For this table I ran GPAW with PW91 on 15 crystals that contain gallium and took their band gaps from the output. All structures had been relaxed with PBE first, and I used them as they were. The mean atomic mass I list is simply worked out from the formula of each crystal.

\begin{tabular}{lrr}
\hline
crystal & mean atomic mass (u) & band gap (eV) \\
\hline
AlGaPN (Pmm2) & 35 & 0.000 \\
GaIn3Ag3Au (Amm2) & 117 & 0.000 \\
Li4GaAu2Pb (R3m) & 87 & 0.000 \\
GaAuO2 (P6\_3/mmc) & 75 & 0.000 \\
Ga4Sb3P (Amm2) & 84 & 0.000 \\
Ga4Se2SI (Cm) & 74 & 0.000 \\
Ga2InSbAs2 (Cm) & 88 & 0.000 \\
GaAlSb2 (R3m) & 85 & 0.146 \\
AlGaIn2AsP3 (Pm) & 62 & 0.327 \\
Ga5InAs3P3 (P31m) & 65 & 0.354 \\
Al2GaAs2P (P3m1) & 51 & 1.211 \\
NaGaO2 (P6\_3/mmc) & 31 & 1.253 \\
GaP (wurtzite) & 50 & 1.311 \\
AlGaBN3 (P3m1) & 25 & 3.279 \\
GaBO3 (R-3c) & 26 & 3.711 \\
\hline
\end{tabular}

I see a general trend: a larger band gap usually comes with a lower mean atomic mass. Compare GaAlSb2 with AlGaPN. The band gap of GaAlSb2 is 0.146 eV, that of AlGaPN 0.000 eV, but the mean atomic mass of GaAlSb2, 85 u, is higher than that of AlGaPN, 35 u. The 3 crystals that contain oxygen have a mean band gap of 1.655 eV. For the others it is 0.552 eV.

The band gaps here are from PW91, which usually gives smaller values than measurements.